## Films that contain antimony: ionisation energy and band gap

For 16 films that contain antimony, the ionisation energy and band gap given below were obtained from r2SCAN calculations carried out in VASP. The crystal structures used here had previously been relaxed with PBE.

| crystal | crystal structure | film | ionisation energy (eV) | band gap (eV) |
|---|---|---|---|---|
| GaIn3Sb4(010) | Cm | 4.6 Å | 5.041 | 1.23 |
| Al10Ga5Sb6As9(100) | – | 10 Å, Sb at the surface | 4.882 | 0.61 |
| AlGaSbP(11-20) | R3m | 8.3 Å | 5.242 | 1.19 |
| NaSbO3(10-11) | R-3 | 4.5 Å | 6.727 | 2.85 |
| AlIn2SbAs2(11-20) | P3m1 | 8.7 Å | 5.160 | 1.27 |
| Al6Ga4Sb5As5(100) | – | 8 Å, Sb at the surface | 4.828 | 0.84 |
| PbSbAsO6(11-20) | P312 | 7.8 Å | 7.565 | 2.91 |
| PtSb2(001) | Pa-3 | 13.1 Å | 4.796 | 0.15 |
| AlInSbAs(11-20) | R3m | 8.8 Å | 5.186 | 1.21 |
| GaInSb2(11-20) | R3m | 9.1 Å | 4.797 | 0.84 |
| Al3Sb2P(100) | I-4m2 | 10.6 Å | 5.053 | 0.65 |
| CaZn2Sb2(10-11) | P-3m1 | 3.5 Å | 4.468 | 1.02 |
| GaAlSb2(11-20) | P3m1 | 8.8 Å | 5.141 | 1.18 |
| InSb(110) | zinc blende | 9.4 Å | 4.792 | 0.95 |
| In2SbP(110) | – | 9 Å, P at the surface | 5.077 | 0.66 |
| Al2In2SbP3(11-20) | – | 8 Å, Sb at the surface | 5.389 | 1.61 |

The ionisation energy ranges from 4.468 eV for CaZn2Sb2(10-11) to 7.565 eV for PbSbAsO6(11-20). Ionisation energy and band gap are positively correlated in this set: crystals whose ionisation energy is higher mostly have a larger band gap. Compared with CaZn2Sb2(10-11), Al10Ga5Sb6As9(100) combines a higher ionisation energy (4.882 eV versus 4.468 eV) with a smaller band gap (0.61 eV versus 1.02 eV), contrary to the tendency stated above.